This table summarises the formation energies of 7 crystals of three elements. The values are not measured but were calculated with PBEsol in GPAW 26.7.0. The mean atomic mass given in the table is not a result of the calculations but follows directly from the formula.

| crystal | mean atomic mass (u) | formation energy (eV/atom) |
|---|---|---|
| Co2PtSi6 (Immm) | 53 | -0.549 |
| CsRbCl2 (P-3m1) | 72 | -1.984 |
| NbInC2 (P3m1) | 58 | 0.598 |
| ZnCuTe2 (P4/mmm) | 96 | -0.062 |
| LiGaSb (P6_3/mmc) | 66 | -0.272 |
| NbReP2 (Pmm2) | 85 | -0.692 |
| GaIn7As8 (Pmm2) | 92 | -0.208 |

Of the crystals listed, NbInC2 has the highest formation energy, at 0.598 eV/atom, and CsRbCl2 the lowest formation energy, at -1.984 eV/atom. In these data, knowledge of the mean atomic mass gives little indication of the formation energy.